For 8 crystals of space group I4/mcm, density, mean nearest-neighbour distance and band gap were calculated with CP2K 2026.2 at the optB88-vdW level, and the results are collected below. The column of mean atomic masses follows from each formula and needs no calculation.

```
crystal  density (g/cm³)  mean nearest-neighbour distance (Å)  band gap (eV)  mean atomic mass (u)
Zr2Rh               7.92                                2.815           0.00                 95.12
InTlS2              6.00                                2.751           0.91                 95.83
Ti2Rh               6.66                                2.640           0.00                 66.21
Al2Cu               4.28                                2.555           0.00                 39.17
SrSnO3              6.15                                2.188           1.60                 50.87
KAuF4               5.02                                2.085           2.27                 52.01
KBrF4               3.05                                2.084           2.99                 32.50
KAgF4               3.73                                2.077           1.72                 37.16
```

As a rule, a higher mean atomic mass goes along with a larger mean nearest-neighbour distance in this table. For KAuF4 and Al2Cu, things go the other way: KAuF4 leads in mean atomic mass with 52.01 u against 39.17 u, but its mean nearest-neighbour distance is smaller, at 2.085 Å compared with 2.555 Å. For mean nearest-neighbour distance, the range runs from 2.077 Å for KAgF4 up to 2.815 Å for Zr2Rh.